For 9 crystals that contain germanium we calculated the density, minimum direct gap and mean nearest-neighbour distance with PBEsol, using VASP, and the results are collected in the table below. The mean atomic mass needs no calculation, as it follows from the formula alone.

\begin{tabular}{lrrrr}
\hline
crystal & density (g/cm³) & mean atomic mass (u) & minimum direct gap (eV) & mean nearest-neighbour distance (Å) \\
\hline
SiGeSnN4 (I2\_12\_12\_1) & 5.547 & 39.35 & 1.713 & 1.804 \\
Si2GeO6 (C2/c) & 3.783 & 24.98 & 3.776 & 1.649 \\
WGe2O5 (C2/m) & 5.697 & 51.14 & 2.819 & 1.881 \\
Li8SiGeO8 (Amm2) & 2.825 & 15.79 & 4.559 & 1.808 \\
GeO2 (Pbcn) & 6.271 & 34.88 & 1.900 & 1.875 \\
SiGe (Pnnm) & 3.940 & 50.36 & 0.412 & 2.365 \\
Ge3SnTe4 (C2/m) & 6.498 & 105.88 & 0.216 & 2.956 \\
Si4Ge5Sn (I-4m2) & 4.378 & 59.42 & 0.155 & 2.429 \\
Si10GeSn (Cm) & 3.071 & 39.35 & 0.232 & 2.375 \\
\hline
\end{tabular}

Li8SiGeO8 stands out with the largest minimum direct gap, 4.559 eV, whereas the smallest value, 0.155 eV, is found for Si4Ge5Sn. There is a general tendency for the mean nearest-neighbour distance to be smaller where the minimum direct gap is larger. WGe2O5 and SiGeSnN4 go against this tendency: with a minimum direct gap of 2.819 eV, WGe2O5 exceeds SiGeSnN4 (1.713 eV) in this respect, yet its mean nearest-neighbour distance, 1.881 Å, is larger than that of SiGeSnN4, 1.804 Å. Taken as a group, the 4 crystals that contain oxygen average 3.264 eV in minimum direct gap, against 0.546 eV for all other entries.